## Germanium-doped crystals: change in volume per atom and density of states near the Fermi level

Here we look at 11 germanium-doped crystals. Their change in volume per atom and density of states near the Fermi level were calculated with LDA, using VASP 6.6.1, and are collected in the table.

```
crystal     crystal structure                                                                defect  change in volume (%)  DOS within 0.4 eV of the Fermi level (states/eV per atom)
Fe3Si                   Fm-3m                                            Ge-doped, cell of 32 atoms                 0.673                                                       0.99
AlInSbAs                 P3m1                                            Ge-doped, cell of 36 atoms                -1.514                                                       0.10
ZnCdPF                  P-6m2                                            Ge-doped, cell of 32 atoms                 1.064                                                       0.14
Al4GaCuO8               F-43m                                            Ge-doped, cell of 28 atoms                 2.887                                                       0.07
AlNi                CsCl type                                            Ge-doped, cell of 32 atoms                 0.141                                                       0.39
TiMoSi2                  Pmm2                                            Ge-doped, cell of 32 atoms                 0.456                                                       0.47
Ga3Sb2As                 P3m1    Ge-doped, +3% biaxial strain in the (0001) plane, cell of 24 atoms                -0.876                                                       0.15
Al3Rh2Ir                 Cmmm                                            Ge-doped, cell of 24 atoms                 0.522                                                       0.36
Li4HgRh2Si                R3m                                            Ge-doped, cell of 32 atoms                 0.731                                                       0.38
In2SbP                   P3m1  Ge-doped, +0.5% biaxial strain in the (0001) plane, cell of 36 atoms                -0.266                                                       0.11
NbCrAlC                P6_3mc                                            Ge-doped, cell of 32 atoms                 3.858                                                       0.63
```

Knowing the change in volume per atom of a crystal here tells us little about its density of states near the Fermi level. Of the crystals in the table, Ge-doped NbCrAlC has the largest change in volume per atom, 3.858 %, and Ge-doped AlInSbAs the smallest, -1.514 %. If we separate the 3 crystals that contain antimony from the rest, the mean change in volume per atom is -0.885 % for the first group and 1.292 % for the second.